For 10 films that contain oxygen I computed the mean nearest-neighbour distance, surface energy and work function using PBE as implemented in the unnamed code. The values are collected below.

| crystal | crystal structure | film | mean nearest-neighbour distance (Å) | surface energy (J/m²) | work function (eV) |
|---|---|---|---|---|---|
| Ag2O(10-10) | CdI2 type | 11.1 Å | 2.25 | 0.7 | 5.150 |
| Sr4As2O(100) | I4/mmm | 12.2 Å | 2.74 | 0.7 | 2.816 |
| TiRuO4(100) | P-42_1m | 4.7 Å | 1.84 | 1.1 | 6.173 |
| MgCdO2(10-10) | R-3m | 4.5 Å | 2.02 | 1.3 | 4.670 |
| CoPdO2(10-10) | R-3m | 5.0 Å | 1.87 | 1.4 | 5.682 |
| WO2(100) | rutile | 12.5 Å | 1.94 | 1.5 | 5.878 |
| Na3WMo2O6(100) | C2/m | 5.1 Å | 2.06 | 1.5 | 2.382 |
| Na2LiRh3O6(010) | C2/m | 4.7 Å | 2.08 | 1.6 | 3.567 |
| MgZn2CdO4(010) | Amm2 | 8.0 Å | 1.85 | 1.8 | 4.991 |
| Mg2CdO3(10-10) | P-3m1 | 10.8 Å | 2.04 | 2.1 | 3.747 |

As a rule, a larger mean nearest-neighbour distance goes with a smaller work function in this table. An exception I find is Ag2O(10-10), whose mean nearest-neighbour distance (2.25 Å) is larger than that of Mg2CdO3(10-10) (2.04 Å) while its work function (5.150 eV) is larger than that of Mg2CdO3(10-10) (3.747 eV). The largest work function here belongs to TiRuO4(100), at 6.173 eV. At the other end is Na3WMo2O6(100), with 2.382 eV.